Results for crystals of space group P3m1 that contain rhodium, basal-plane product of resistivity and mean free path, Fermi velocity, lattice parameter a and basal-plane Drude plasma energy

Calculated basal-plane product of resistivity and mean free path, Fermi velocity, lattice parameter a and basal-plane Drude plasma energy are given for 7 crystals of space group P3m1 that contain rhodium. The calculations were done with PBEsol in GPAW.

| crystal | basal-plane product of resistivity and mean free path (×10⁻¹⁶ Ω m²) | mean Fermi velocity (×10⁵ m/s) | a (Å) | basal-plane Drude plasma energy (eV) |
|---|---|---|---|---|
| Cu2AgRh | 6.7 | 3.83 | 2.68 | 6.882 |
| RhRu | 4.3 | 4.71 | 2.68 | 8.347 |
| AlNiRh | 7.3 | 4.35 | 2.72 | 5.955 |
| AgRhIr2 | 5.2 | 4.57 | 2.72 | 7.717 |
| AgRh | 6.8 | 3.35 | 2.75 | 5.985 |
| Al2CuRh | 8.4 | 5.58 | 2.80 | 6.255 |
| TiAl2Rh | 9.0 | 2.08 | 2.89 | 3.922 |

Averaged over the 3 crystals that contain aluminium, the lattice parameter a is 2.80 Å. Averaged over the others, it is 2.71 Å. A tendency is seen between lattice parameter a and basal-plane product of resistivity and mean free path. Where the lattice parameter a is larger, the basal-plane product of resistivity and mean free path is mostly larger too. AgRhIr2 is an exception. Its lattice parameter a is larger than that of Cu2AgRh (2.72 Å against 2.68 Å). Yet its basal-plane product of resistivity and mean free path, 5.2 ×10⁻¹⁶ Ω m², is smaller than that of Cu2AgRh, 6.7 ×10⁻¹⁶ Ω m².